# Calculated lattice parameter a, Poisson's ratio, density and Young's modulus of crystals with the bcc structure

The table below gives the lattice parameter a, Poisson's ratio, density and Young's modulus of 7 crystals with the bcc structure, calculated with PBEsol in Quantum ESPRESSO.

| crystal | a (Å) | Poisson's ratio | density (g/cm³) | Young's modulus (GPa) |
|---|---|---|---|---|
| Li | 3.44 | 0.36 | 0.570 | 11.7 |
| Ba | 4.88 | 0.22 | 3.907 | 15.5 |
| Mn | 2.76 | 0.39 | 8.698 | 174.1 |
| Cr | 2.81 | 0.30 | 7.747 | 344.7 |
| Na | 4.17 | 0.34 | 1.051 | 7.5 |
| Sr | 4.68 | 0.26 | 2.844 | 17.8 |
| Tl | 3.84 | 0.40 | 11.987 | 21.3 |

Crystals with a higher Young's modulus tend, on the whole, to have a higher density as well. For Cr and Tl the tendency is reversed. The Young's modulus is 344.7 GPa for Cr and 21.3 GPa for Tl, while the density is 7.747 g/cm³ and 11.987 g/cm³, so that the density of Cr is lower despite its higher Young's modulus. The Young's modulus ranges from 7.5 GPa for Na to 344.7 GPa for Cr.